**Computed substitution energy, maximum atomic spin moment, change in volume per atom and distance to the site's neighbours of iridium-doped crystals that contain cobalt**

I calculated the substitution energy, maximum atomic spin moment, change in volume per atom and distance to the site's neighbours of 6 iridium-doped crystals that contain cobalt with r2SCAN in the unnamed code. The results are in the table.

| crystal | crystal structure | defect | substitution energy (eV) | max. spin moment of an atom (μB) | change in volume (%) | mean distance to neighbours (Å) |
|---|---|---|---|---|---|---|
| NbAlCo2 | Heusler | Ir-doped, cell of 32 atoms | -0.691 | 1.3 | 1.349 | 2.631 |
| TaCo2 | cubic Laves | Ir-doped, cell of 24 atoms | -0.681 | 1.6 | 1.719 | 2.470 |
| TaAlCo2 | Heusler | Ir-doped, cell of 32 atoms | -0.661 | 1.3 | 1.349 | 2.626 |
| AlFeCo2 | Heusler | Ir-doped, cell of 32 atoms | -0.565 | 3.0 | 1.576 | 2.517 |
| Co | hcp | Ir-doped, cell of 36 atoms | -0.030 | 1.8 | 1.433 | 2.520 |
| La2MgCoO6 | R-3 | Ir-doped, cell of 40 atoms | 0.826 | 1.0 | 1.871 | 1.939 |

For the 3 crystals that contain aluminium, the change in volume per atom averages 1.425 %. The remaining crystals average 1.674 %. There is a tendency for the distance to the site's neighbours to be smaller in crystals whose change in volume per atom is larger. These are neutral defects. The reference for the exchanged atoms is the pure elements.